The table below has 13 films that contain oxygen in it. The columns are band gap and electron affinity. None of it is measured. It all comes from PBE+D3 runs in CP2K 2026.2. The geometries here were relaxed with PBE first. These calculations used them as they were.

```
crystal	crystal structure	film	band gap (eV)	electron affinity (eV)
SnO2(100)	I4/m	10.8 Å	0.62	6.937
SnCO4(100)	I-4	9.7 Å	2.00	6.438
InHO2(100)	Pmn2_1	16.7 Å	1.51	4.901
SiO2(0001)	P3_121	7.4 Å	3.65	4.891
SiGeO4(001)	P2_1/c	7.0 Å	2.90	4.297
Ga2O3(0001)	R-3c	6.8 Å	2.82	4.231
Na2BiSbO4(100)	C2	8.8 Å	1.79	3.746
MgSnO2(100)	P4/nmm	6.2 Å	1.80	3.722
CuBiSeO(100)	P4/nmm	4.0 Å	0.42	3.579
Mg5CdO6(100)	C2/m	13.9 Å	1.02	3.514
SrSnO3(001)	Pnma	5.8 Å	1.89	3.374
AlPO4(001)	P2_1	13.5 Å	4.50	3.323
Li2O(111)	antifluorite	21.4 Å	3.35	0.778
```

Compare the band gap with the electron affinity. There's no clear pattern in this table. The electron affinity runs from 0.778 eV for Li2O(111) up to 6.937 eV for SnO2(100). Split the table. The 4 crystals that contain tin have a mean electron affinity of 5.118 eV. The others have 3.696 eV.